# Crystals that contain tantalum compared by density, formation energy and mean nearest-neighbour distance

For 15 crystals that contain tantalum we calculated density, formation energy and mean nearest-neighbour distance with PET-MAD-S 1.6, using UPET 0.3.1, and collected the results in the table. Unlike the other columns, the mean atomic mass comes from the formula and was not calculated.

```
crystal     structure  density (g/cm³)  formation energy (eV/atom)  mean nearest-neighbour distance (Å)  mean atomic mass (u)
TaW3             Ama2            18.25                       0.040                                2.625                 183.1
Ta3W4              R3            18.13                      -0.059                                2.749                 182.6
TaW2Mo           Pmmm            16.38                      -0.091                                2.762                 161.1
TaNbRe2          P2/m            16.65                      -0.195                                2.741                 161.6
TaPtMo2      P4_2/mmc            14.73                      -0.225                                2.564                 142.0
TaMoSiC           R3m             9.86                      -0.299                                2.270                  79.2
Ta3VWC5          Imm2            13.16                      -0.514                                2.168                  83.8
HfTaMoC3         C2/m            12.16                      -0.620                                2.221                  81.9
TaAs           I4_1md            12.26                      -0.630                                2.614                 127.9
TaNbAs2            Pc            10.07                      -0.708                                2.617                 105.9
ZrTaSi2        Pmc2_1             8.43                      -0.718                                2.522                  82.1
HfTa3C4        P4/mmm            14.01                      -0.832                                2.233                  96.2
Ti2TaSiC2      P6_3mc             7.39                      -0.886                                2.231                  54.8
Sr2LaTaAs4       C2/m             6.27                      -1.184                                2.825                  99.3
TaNbN2           P321            10.92                      -1.302                                2.078                  75.5
```

There is a tendency for the mean nearest-neighbour distance to be larger in crystals whose mean atomic mass is higher. An exception appears with TaW3 (mean atomic mass 183.1 u, mean nearest-neighbour distance 2.625 Å) and Sr2LaTaAs4 (mean atomic mass 99.3 u, mean nearest-neighbour distance 2.825 Å): the crystal with the higher mean atomic mass, TaW3, has the smaller mean nearest-neighbour distance. The same happens for Ta3VWC5 and TaMoSiC. Although Ta3VWC5 has the higher mean atomic mass of the two (83.8 u for Ta3VWC5, 79.2 u for TaMoSiC), its mean nearest-neighbour distance is smaller, with 2.168 Å against 2.270 Å for TaMoSiC. No crystal here exceeds the mean nearest-neighbour distance of Sr2LaTaAs4, which is 2.825 Å, and none falls below that of TaNbN2, which is 2.078 Å.